We calculated the mean nearest-neighbour distance and work function of 7 films with (11-20) faces with r2SCAN as implemented in the unnamed plane-wave code, and the table that follows reports the values obtained.

| crystal | crystal structure | film | mean nearest-neighbour distance (Å) | work function (eV) |
|---|---|---|---|---|
| MoB2(11-20) | P6/mmm | 7.5 Å | 1.9383 | 5.255 |
| InCuO2(11-20) | P3m1 | 7.0 Å | 1.9648 | 4.715 |
| TiB2(11-20) | P6/mmm | 6.0 Å | 1.9199 | 4.671 |
| ZrNbN2(11-20) | P-6m2 | 6.1 Å | 2.0943 | 3.828 |
| TiV2C2(11-20) | R-3m | 8.8 Å | 1.9754 | 3.494 |
| TaMoCN(11-20) | P-6m2 | 10.8 Å | 2.0505 | 3.285 |
| NaMoO2(11-20) | R-3m | 7.1 Å | 2.1036 | 2.449 |

The mean nearest-neighbour distance spans a range from 1.9199 Å for TiB2(11-20) up to 2.1036 Å for NaMoO2(11-20). As a rule, though not without exceptions, the crystals with a larger work function are those with a smaller mean nearest-neighbour distance. One pair that departs from this trend is MoB2(11-20) and TiB2(11-20). Although the work function of MoB2(11-20) is larger (5.255 eV compared with 4.671 eV), its mean nearest-neighbour distance of 1.9383 Å is larger than the 1.9199 Å found for TiB2(11-20).